# Band gap and ionisation energy in a set of sheets that contain iodine

The table below lists the band gap and ionisation energy of 10 sheets that contain iodine, all calculated with PBE0@PBE in GPAW 26.7.0. Before these calculations, the structures were relaxed with a different method, PBE+D3(BJ).

```
crystal          form  band gap (eV)  ionisation energy (eV)
YIO          2 layers            5.3                    7.27
IO3      single layer            4.1                    9.62
TeI      single layer            2.2                    6.25
LiIO4    single layer            5.4                   10.21
MgCdI4   single layer            4.0                    7.29
PbI2         2 layers            3.8                    7.09
NaGeI3   single layer            4.4                    6.91
MgPb3I8      2 layers            3.9                    6.92
BiSbI6       2 layers            3.4                    6.86
BiI3         2 layers            3.8                    7.26
```

On the whole, the band gap goes up with the ionisation energy: where the ionisation energy is higher, the band gap tends to be larger too. Not every pair fits. BiI3 has an ionisation energy of 7.26 eV and NaGeI3 one of 6.91 eV, so the ionisation energy of BiI3 is higher, but the band gap of BiI3 is smaller: 3.8 eV, compared with 4.4 eV for NaGeI3. If we split the table, the 3 crystals that contain oxygen come to a mean ionisation energy of 9.03 eV, compared with 6.94 eV for the others.